Worked example: work function and density of states near the Fermi level of films that contain lanthanum

We start with a table of 9 films that contain lanthanum. Its columns show the work function and density of states near the Fermi level, each calculated with the unnamed plane-wave code at the PBEsol level.

```
crystal,crystal structure,film,work function (eV),DOS within 0.2 eV of the Fermi level (states/eV per atom)
LaTiO3(100),Pnma,5.6 Å,2.64,0.53
La4InTe3(100),I4/mmm,12.8 Å,3.22,0.46
La3H4Br2(111),–,"10 Å, Br at the surface",4.26,0.29
LaAg2(110),Imma,8.0 Å,3.35,0.90
LaH2(311),fluorite,10.1 Å,2.54,0.38
La3H4I2(111),–,"10 Å, I at the surface",4.18,0.29
Th3LaNi4(100),–,"14 Å, La at the surface",2.34,1.05
La3H4N2(111),–,"10 Å, N at the surface",4.08,0.35
LaYAl6(11-20),P-6m2,16.1 Å,3.69,0.44
```

Splitting the table in two is useful here: the 4 crystals that contain hydrogen average 0.33 states/eV per atom in density of states near the Fermi level, and the others average 0.68 states/eV per atom. As a rule, crystals with a higher density of states near the Fermi level have a smaller work function, though there are exceptions. Not every pair follows this. The work function of LaAg2(110) (3.35 eV) is larger than that of LaH2(311) (2.54 eV), even though LaAg2(110) has a higher density of states near the Fermi level, 0.90 states/eV per atom against 0.38 states/eV per atom.